### Table of mean nearest-neighbour distance and surface energy for films with (11-20) faces that contain carbon

Here are 12 films with (11-20) faces that contain carbon with their mean nearest-neighbour distance and surface energy. Every value comes from a PET-OMAD-S calculation run in UPET 0.3.1.

```
crystal          crystal structure   film  mean nearest-neighbour distance (Å)  surface energy (J/m²)
Si3SnC4(11-20)                P3m1  4.8 Å                                1.852                    2.3
VSiC2(11-20)                   R3m  7.7 Å                                1.857                    2.3
TaCrC2(11-20)                P-6m2  7.2 Å                                1.990                    1.5
Si3C(11-20)                    R3m  8.3 Å                                1.993                    1.0
WMoC(11-20)                   P3m1  7.6 Å                                2.063                    3.4
Ge3C(11-20)                   P3m1  5.3 Å                                2.072                    0.7
Rb2PdC2(11-20)               P-3m1  8.0 Å                                2.083                    0.3
ZrTiC(11-20)                   R3m  8.0 Å                                2.095                    2.4
HfWCN(11-20)                  P3m1  7.4 Å                                2.102                    2.9
V3Al2WC2(11-20)               P3m1  5.8 Å                                2.134                    3.0
Si2Ge5C(11-20)                P3m1  5.6 Å                                2.206                    0.8
In2CN(11-20)                  R-3m  6.7 Å                                2.263                    1.4
```

No crystal in the table exceeds the mean nearest-neighbour distance of In2CN(11-20), at 2.263 Å, and none falls below that of Si3SnC4(11-20), at 1.852 Å. There is no clear trend linking mean nearest-neighbour distance and surface energy among these crystals. A similar mean nearest-neighbour distance does not guarantee a similar surface energy. Rb2PdC2(11-20) and ZrTiC(11-20) are close in mean nearest-neighbour distance (2.083 Å and 2.095 Å) yet differ clearly in surface energy (0.3 J/m² and 2.4 J/m²).